Using the unnamed code with PBE, the minimum direct gap and mean nearest-neighbour distance were calculated for 9 films that contain nitrogen, and the results are gathered in the table.

```
crystal	crystal structure	film	minimum direct gap (eV)	mean nearest-neighbour distance (Å)
Al2InN3(11-20)	P3m1	8.1 Å	1.04	1.9004
Y2Sc3AlN6(010)	C2/m	14.6 Å	0.52	2.1673
NaGe2N3(110)	Cmc2_1	15.1 Å	2.18	1.9190
Al3AsN2(100)	–	10 Å, As at the surface	1.41	1.9706
TaAlN2O(010)	Cc	12.2 Å	1.39	1.8188
ScAlGaN3(010)	C2/c	9.3 Å	1.68	2.0387
In5As4N(11-20)	R3m	6.3 Å	0.63	2.5077
AlN(10-10)	wurtzite	5.4 Å	2.64	1.8009
TaNO(010)	P2_1/c	10.1 Å	0.66	1.9907
```

Looking down the table, the crystals with a larger mean nearest-neighbour distance mostly show a smaller minimum direct gap. Not every crystal follows this pattern. Compare ScAlGaN3(010) and Al2InN3(11-20), whose mean nearest-neighbour distance values are 2.0387 Å and 1.9004 Å, respectively. Although the mean nearest-neighbour distance of ScAlGaN3(010) is larger, its minimum direct gap (1.68 eV) is larger than that of Al2InN3(11-20) (1.04 eV). Although Al2InN3(11-20) and NaGe2N3(110) are almost identical in mean nearest-neighbour distance (1.9004 Å versus 1.9190 Å), they differ noticeably in minimum direct gap (1.04 eV versus 2.18 eV).